Using VASP 6.6.1 with PBEsol, we calculated the mean nearest-neighbour distance and work function of 11 films with (0001) faces that contain silver. Here are the numbers.

| crystal | crystal structure | film | mean nearest-neighbour distance (Å) | work function (eV) |
|---|---|---|---|---|
| Ag3Au2Pt3(0001) | – | 9 Å, Pt at the surface | 2.813 | 5.6 |
| AgAu(0001) | – | 10 Å, Au at the surface | 2.853 | 5.2 |
| AlAg2(0001) | – | 7 Å, Ag at the surface | 2.801 | 4.8 |
| Ag(0001) | – | 12 Å, Ag at the surface | 2.857 | 4.6 |
| CdAg3(0001) | P6_3/mmc | 4.7 Å | 2.880 | 4.6 |
| In2Ag9Sn(0001) | – | 7 Å, In at the surface | 2.917 | 4.5 |
| Ag3Sn(0001) | P6_3/mmc | 4.7 Å | 2.921 | 4.4 |
| In2Ni2Ag(0001) | – | 11 Å, Ag at the surface | 2.518 | 4.1 |
| LiAg(0001) | – | 10 Å, Ag at the surface | 2.677 | 4.1 |
| Mg15Zn2Ag3(0001) | – | 12 Å, Zn at the surface | 2.975 | 3.9 |
| LiAgAu(0001) | – | 14 Å, Li at the surface | 2.739 | 3.7 |

The work function does not follow the mean nearest-neighbour distance in any obvious way here. The mean nearest-neighbour distance is largest for Mg15Zn2Ag3(0001) (2.975 Å) and smallest for In2Ni2Ag(0001) (2.518 Å).